I have now computed band gap and ionisation energy for 9 films with (001) faces with HSEsol, running VASP, and the results are collected in the following table. Before these calculations, the structures had been relaxed with r2SCAN.

| crystal | crystal structure | film | band gap (eV) | ionisation energy (eV) |
|---|---|---|---|---|
| MgTe(001) | rock salt | 14.9 Å | 1.1 | 5.45 |
| YbS(001) | rock salt | 8.5 Å | 3.0 | 5.60 |
| YWN3(001) | C2/c | 11.6 Å | 2.6 | 6.28 |
| ScGaO3(001) | Pnma | 10.0 Å | 4.4 | 7.49 |
| CaTiO3(001) | Pnma | 5.3 Å | 4.5 | 7.05 |
| TiO2(001) | Pnma | 13.6 Å | 4.1 | 7.67 |
| Ta2O5(001) | C2/c | 8.1 Å | 4.4 | 9.48 |
| BeO(001) | P4_2/mnm | 8.1 Å | 7.0 | 8.29 |
| MgZnO2(001) | I4_1/amd | 8.5 Å | 2.9 | 5.55 |

I see a general tendency for a larger band gap to go with a higher ionisation energy. The trend does not hold for CaTiO3(001) and TiO2(001). Although the band gap of CaTiO3(001) is larger (4.5 eV compared with 4.1 eV), its ionisation energy of 7.05 eV is lower than the 7.67 eV of TiO2(001). The mean ionisation energy differs between the two groups, at 7.59 eV for the 6 crystals that contain oxygen and 5.78 eV for all others. The ionisation energy ranges from 5.45 eV for MgTe(001) to 9.48 eV for Ta2O5(001).